Computed Poisson's ratio, bulk modulus and mean nearest-neighbour distance for crystals of space group C2 that contain oxygen

The following table gives Poisson's ratio, bulk modulus and mean nearest-neighbour distance for 18 crystals of space group C2 that contain oxygen. The values were obtained with rigid-ion Morse, as implemented in LAMMPS 22 Jul 2025. Some of these crystals exist only on paper, and calculations of this kind do not show which of them can be made.

```
crystal,Poisson's ratio,bulk modulus (GPa),mean nearest-neighbour distance (Å)
Si2GeO6,0.084,27.93,1.6099
Si3GeO8,-0.318,8.88,1.6061
SnSiO4,0.339,46.88,1.6827
Si2SnO6,0.235,21.94,1.6262
Si3SnO8,-0.130,9.97,1.6211
Mg3ZnSi4O12,0.254,97.16,1.6782
MgZn3Ge4O12,0.233,42.73,1.7644
Si6GeSnO16,-0.274,8.39,1.6140
MgZn3Si4O12,0.250,86.53,1.6747
Mg3ZnGe4O12,0.217,61.41,1.7774
TiGe4SnO12,0.276,111.78,1.7373
Ti2GeO6,0.346,54.67,1.7438
ZrTiGe4O12,0.273,111.48,1.7412
ZrSi2GeO8,-0.333,3.31,1.6442
Ca2SiGeSn2O10,0.325,114.77,1.8179
SiSn3O8,0.325,156.12,1.8828
Zr6TiGeO16,0.288,224.65,1.9646
Zr6SiGeO16,0.296,245.95,1.9233
```

Of the crystals listed, Zr6SiGeO16 has the highest bulk modulus (245.95 GPa) and ZrSi2GeO8 the lowest (3.31 GPa). The mean nearest-neighbour distance and the bulk modulus tend to rise together: a larger mean nearest-neighbour distance usually comes with a higher bulk modulus. MgZn3Ge4O12 and Mg3ZnSi4O12 run against this tendency. The mean nearest-neighbour distance is 1.7644 Å for MgZn3Ge4O12 and 1.6782 Å for Mg3ZnSi4O12, but the bulk modulus of MgZn3Ge4O12, 42.73 GPa, is lower than that of Mg3ZnSi4O12, 97.16 GPa.